### Crystals that contain selenium and their formation energy and Debye temperature

The formation energy and Debye temperature given below for 10 crystals that contain selenium were obtained from SevenNet-l3i5 calculations performed with SevenNet 0.13.0.

```
crystal,structure,formation energy (eV/atom),elastic Debye temperature (K)
La2HSeSF,P3m1,-2.310,314.05
La4Se3SO2,Pmc2_1,-2.606,205.32
GaCdSbSe,R3m,-0.392,185.68
MgZnHg2Se4,C2,-0.570,176.16
CrCo2Se4,C2/m,-0.350,314.90
MgZnSe2,P6_3mc,-0.967,233.03
Pt4Se3S,Pm-3m,0.059,212.62
Sr2PdSe3,Immm,-1.379,215.84
GdNbSe4,C2/c,-1.114,195.97
Ag2SiSe3,Cmc2_1,-0.271,159.12
```

The values of formation energy span the interval between −2.606 eV/atom, for La4Se3SO2, and 0.059 eV/atom, for Pt4Se3S. We find no consistent trend linking the Debye temperature to the formation energy among the entries listed. The 3 crystals that contain sulfur have a mean formation energy of −1.619 eV/atom, compared with −0.720 eV/atom for the remainder.